For 10 sheets that contain selenium, the table shows band gap, electron affinity and ionisation energy. These are results of LDA calculations run in CP2K. Relaxation of the structures was done first, with PBE+D3(BJ).

| crystal | form | band gap (eV) | electron affinity (eV) | ionisation energy (eV) |
|---|---|---|---|---|
| ZrSe2 | 4 layers | 0.1 | 5.5 | 5.655 |
| GaSbTeSe2 | 2 layers | 0.2 | 4.9 | 5.106 |
| BiSbTe2Se | 3 layers | 0.3 | 4.8 | 5.065 |
| Sc4Te3Se3 | single layer | 0.5 | 5.2 | 5.649 |
| As2Se3 | 4 layers | 0.6 | 4.5 | 5.126 |
| Sb2Se3 | 2 layers | 0.7 | 4.5 | 5.113 |
| GaSe | 3 layers | 1.1 | 4.3 | 5.366 |
| MoSe2 | 2 layers | 1.1 | 4.1 | 5.134 |
| ZnCd3Se4 | 2 layers | 1.3 | 4.7 | 5.965 |
| Ga3SeS2 | 2 layers | 1.5 | 4.3 | 5.791 |

Broadly, as the electron affinity rises here, the band gap falls. Not every pair follows the tendency. ZnCd3Se4 has a larger electron affinity than As2Se3 (4.7 eV and 4.5 eV), but its band gap is larger (1.3 eV and 0.6 eV). The band gap ranges from 0.1 eV for ZrSe2 to 1.5 eV for Ga3SeS2. Mean band gap: 0.3 eV for the 3 crystals that contain tellurium, 0.9 eV for the rest.